### A table of maximum zone-centre phonon frequency without LO shift and longitudinal speed of sound for crystals of two elements

Below are the maximum zone-centre phonon frequency without LO shift and longitudinal speed of sound of 12 crystals of two elements. Each value comes from a PET-OMat-S calculation carried out in UPET.

| crystal | max. phonon at Γ, no LO shift (cm⁻¹) | longitudinal speed of sound (km/s) |
|---|---|---|
| Si7C5 (Cm) | 1478.2 | 7.84 |
| SrB6 (Pm-3m) | 1187.1 | 9.39 |
| Si11Sn (C2) | 496.4 | 7.47 |
| Si5Ge7 (C2) | 433.1 | 5.31 |
| La2O3 (P-3m1) | 428.3 | 4.98 |
| NbAl5 (P6_322) | 346.3 | 7.36 |
| Si3Sb4 (P6_3/m) | 320.6 | 3.38 |
| Co4Ag (C2) | 274.8 | 4.75 |
| LaS (rock salt) | 251.3 | 4.61 |
| PdAs2 (C2/c) | 249.2 | 4.16 |
| CuAg (P3m1) | 220.7 | 3.95 |
| RuGe2 (fluorite) | 171.9 | 4.40 |

At 1478.2 cm⁻¹, the maximum zone-centre phonon frequency without LO shift of Si7C5 is the highest in the table. At the other end stands RuGe2, whose maximum zone-centre phonon frequency without LO shift of 171.9 cm⁻¹ is the lowest. On the whole, the maximum zone-centre phonon frequency without LO shift is higher where the longitudinal speed of sound is higher, although the rule is not strict. Not every pair fits, however. Compared with Si3Sb4, RuGe2 has the higher longitudinal speed of sound, 4.40 km/s against 3.38 km/s, and still its maximum zone-centre phonon frequency without LO shift of 171.9 cm⁻¹ is lower than the 320.6 cm⁻¹ of Si3Sb4.